## Crystals that contain arsenic: calculated minimum optical phonon frequency and estimated Vickers hardness

For 9 crystals that contain arsenic, the minimum optical phonon frequency and estimated Vickers hardness listed in the table are results of calculations carried out with UPET at the PET-MAD-S 1.6+D3(BJ) level.

```
crystal              min. optical phonon at Γ (cm⁻¹)  estimated Vickers hardness (GPa)
Al2SbAs (R3m)                                  59.74                              4.83
Ga3SbAsP (P3m1)                                52.12                              5.84
Al3As2P (P3m1)                                 68.16                              6.38
Al4AsP3 (Pm)                                   89.85                              7.00
In6BAs7 (R3m)                                  25.45                              3.67
Ga4SbAsP2 (I-4)                                79.38                              6.42
Ga3In2As5 (C2)                                 73.19                              5.22
Ga3In2SbAs4 (I-4m2)                            34.16                              4.63
AlIn6As7 (R3m)                                 24.73                              3.90
```

On the whole, the estimated Vickers hardness and the minimum optical phonon frequency rise together: where the estimated Vickers hardness is higher, the minimum optical phonon frequency is usually higher too. One pair that goes against it is Ga3SbAsP and Al2SbAs. Although Ga3SbAsP has the higher estimated Vickers hardness, 5.84 GPa compared with 4.83 GPa, its minimum optical phonon frequency of 52.12 cm⁻¹ is lower than the 59.74 cm⁻¹ of Al2SbAs.